## Young's modulus, formation energy and transverse speed of sound of crystals of space group Cmmm

For 15 crystals of space group Cmmm I computed the Young's modulus, formation energy and transverse speed of sound with MACE-MPA-0 in MACE, and the results are collected in the table below.

<table>
<tr><th>crystal</th><th>Young's modulus (GPa)</th><th>formation energy (eV/atom)</th><th>transverse speed of sound (km/s)</th></tr>
<tr><td>Zr2HfVN4</td><td>301.48</td><td>-1.53</td><td>3.724</td></tr>
<tr><td>Al4CoPtRu2</td><td>272.56</td><td>-0.77</td><td>3.495</td></tr>
<tr><td>YTaO4</td><td>196.52</td><td>-3.32</td><td>3.324</td></tr>
<tr><td>CoNi2Pd</td><td>236.48</td><td>0.07</td><td>3.083</td></tr>
<tr><td>LuTaO4</td><td>218.91</td><td>-3.39</td><td>3.064</td></tr>
<tr><td>TiTaAl2</td><td>175.38</td><td>-0.33</td><td>3.047</td></tr>
<tr><td>NbCo2Mo</td><td>211.15</td><td>0.00</td><td>2.899</td></tr>
<tr><td>NbReW</td><td>352.17</td><td>-0.06</td><td>2.898</td></tr>
<tr><td>YCo4Ni</td><td>166.24</td><td>-0.13</td><td>2.876</td></tr>
<tr><td>GdCoNi4</td><td>176.82</td><td>-0.25</td><td>2.741</td></tr>
<tr><td>Fe2CoCu</td><td>165.30</td><td>0.09</td><td>2.735</td></tr>
<tr><td>Fe2CoPt</td><td>217.33</td><td>-0.08</td><td>2.647</td></tr>
<tr><td>Al4CoPtIr2</td><td>207.24</td><td>-0.85</td><td>2.586</td></tr>
<tr><td>LaCo3Ni2</td><td>122.30</td><td>-0.10</td><td>2.353</td></tr>
<tr><td>HgPt3O6</td><td>162.91</td><td>-0.63</td><td>2.266</td></tr>
</table>

Zr2HfVN4 has the highest transverse speed of sound in the table at 3.724 km/s, while HgPt3O6 has the lowest at 2.266 km/s. As a rough rule in this table, the transverse speed of sound is higher for crystals whose Young's modulus is higher, although not every pair follows it. The trend breaks for NbReW relative to YTaO4, where a higher Young's modulus (352.17 GPa rather than 196.52 GPa) comes with a transverse speed of sound that is lower, namely 2.898 km/s rather than 3.324 km/s.